Results for crystals of space group I-42d that contain selenium: lattice parameter c, volume per atom and minimum direct gap

We calculate lattice parameter c, volume per atom and minimum direct gap for 6 crystals of space group I-42d that contain selenium with LDA, using CP2K, and list them below.

```
crystal,c (Å),volume per atom (Å³),minimum direct gap (eV)
AlCuSe2,10.95,20.864,0.99
Al2GeSe,11.45,22.977,1.31
AlAgSe2,10.98,23.484,1.05
Zn2TeSe,11.60,24.451,1.20
Mg2TeSe,12.29,29.282,2.12
Cd2TeSe,12.47,30.403,0.46
```

Of all entries, AlCuSe2 shows the smallest lattice parameter c, 10.95 Å, and Cd2TeSe the largest lattice parameter c, 12.47 Å. Across the table, volumes per atom and lattice parameters c mostly rise together. Compare AlAgSe2 with Al2GeSe: the volume per atom of AlAgSe2 is larger at 23.484 Å³ (against 22.977 Å³), but its lattice parameter c of 10.98 Å is smaller than the 11.45 Å of Al2GeSe. Of the crystals listed, 3 contain tellurium. Their mean lattice parameter c is 12.12 Å, that of the others 11.13 Å. Calculations with LDA usually underestimate volumes slightly. The densities are then slightly too high.